# Crystals of space group R-3m: density and volume per atom

The following data cover 15 crystals of space group R-3m. Their density and volume per atom were calculated with PBE, using VASP. Mean atomic masses are taken from the formulae and do not come from the calculations.

```
crystal   density (g/cm³)  mean atomic mass (u)  volume per atom (Å³)
HfTiH6                7.2                 29.05                   6.7
AlH                   2.5                 13.99                   9.5
Si2C3                 2.9                 18.44                  10.4
Na2H3                 1.4                  9.80                  11.2
HfSi3O2               5.2                 49.12                  15.6
TiGe                  6.1                 60.25                  16.4
Ga2SnO2               5.2                 58.03                  18.5
Si3F2                 2.2                 24.45                  18.8
In3Mo3Te              8.4                108.56                  21.6
RbKF2                 3.1                 40.64                  21.8
Ta3WN2                9.3                125.78                  22.4
Ca2Sn2N               4.7                 66.32                  23.6
HgSbSe2               7.6                120.07                  26.3
Hg2Se                10.0                160.05                  26.6
MoTe2                 6.1                117.05                  31.6
```

There is a general tendency for a higher mean atomic mass to be accompanied by a larger volume per atom. HfTiH6 is an exception: its mean atomic mass is higher than that of Na2H3 (29.05 u against 9.80 u), yet its volume per atom is smaller (6.7 Å³ against 11.2 Å³). Of the crystals listed, 3 contain hydrogen. Their mean volume per atom is 9.1 Å³, compared with 21.1 Å³ for the others. The largest volume per atom in the table belongs to MoTe2, at 31.6 Å³, and the smallest to HfTiH6, at 6.7 Å³.